## Results: density and mean nearest-neighbour distance of crystals of three elements

For 8 crystals of three elements, we calculated the density and mean nearest-neighbour distance with PBE in ABINIT, and the results are collected below. The mean atomic mass is not a calculated result. It follows directly from the chemical formula.

| crystal | mean atomic mass (u) | density (g/cm³) | mean nearest-neighbour distance (Å) |
|---|---|---|---|
| AlW4C3 (P6_3/mmc) | 99.8 | 13.73 | 2.23 |
| KNaPb7 (P3m1) | 168.1 | 7.78 | 3.42 |
| MgCdAg2 (P4/mmm) | 88.1 | 7.72 | 2.92 |
| BeHg2Te3 (Imm2) | 132.2 | 6.98 | 2.60 |
| LuAsO4 (I4_1/amd) | 52.3 | 6.69 | 1.80 |
| YScO3 (P3m1) | 36.4 | 4.81 | 2.17 |
| MgNbO3 (cubic perovskite) | 33.0 | 4.31 | 2.16 |
| Si6GeSn (Amm2) | 45.0 | 3.31 | 2.41 |

Of all the entries, AlW4C3 comes out with the highest density (13.73 g/cm³) and Si6GeSn with the lowest density (3.31 g/cm³). The density and the mean atomic mass go roughly together in this table, in that a higher density usually comes with a higher mean atomic mass. This does not hold for AlW4C3 and KNaPb7. The density of AlW4C3 is higher (13.73 g/cm³ against 7.78 g/cm³), but its mean atomic mass of 99.8 u is lower than the 168.1 u of KNaPb7. Although the atoms of KNaPb7 are heavier, it is the less dense of the two because they take up more room (35.870 Å³ per atom against 12.065 Å³ for AlW4C3). KNaPb7 and MgCdAg2 have almost the same density (7.78 g/cm³ and 7.72 g/cm³), but their mean atomic mass differs clearly: 168.1 u against 88.1 u.